Below are 10 films with (010) faces. Their minimum direct gap and ionisation energy were computed at the HSEsol level with VASP. Before these calculations, all structures had been relaxed with r2SCAN.

```
crystal            crystal structure    film  minimum direct gap (eV)  ionisation energy (eV)
TiGeO4(010)                     Cmmm   6.5 Å                    3.307                     9.1
ZrTiO4(010)                   P2_1/m   3.8 Å                    5.699                     8.7
Sc2HfGeO7(010)                    Cm   8.8 Å                    5.569                     7.9
BaAg2SnS4(010)                  I222   7.1 Å                    2.687                     6.4
Cu2GeS3(010)                      Cc  11.2 Å                    1.534                     5.8
Cd2Hg3Te3Se2(010)                 Cm   9.2 Å                    1.528                     5.8
GaIn2AsP2(010)                    Cc  12.3 Å                    1.767                     5.6
ZnHg2Te3(010)                   Imm2  13.8 Å                    1.217                     5.5
Cd2Pb3Se5(010)                  C2/m  12.0 Å                    1.726                     5.2
Sc5GaN6(010)                    C2/m   4.7 Å                    0.415                     3.5
```

The minimum direct gap ranges from 0.415 eV for Sc5GaN6(010) to 5.699 eV for ZrTiO4(010). So ZrTiO4(010) has the largest value, and Sc5GaN6(010) has the smallest. The ionisation energy and the minimum direct gap go roughly hand in hand here. A higher ionisation energy generally comes with a larger minimum direct gap. An example against the trend is Cd2Hg3Te3Se2(010) compared with Cd2Pb3Se5(010). With 5.8 eV against 5.2 eV, Cd2Hg3Te3Se2(010) has the higher ionisation energy. Its minimum direct gap, however, is smaller: 1.528 eV against 1.726 eV. Split the table into two groups. The 3 crystals that contain oxygen have a mean minimum direct gap of 4.858 eV. The others have a mean of 1.553 eV.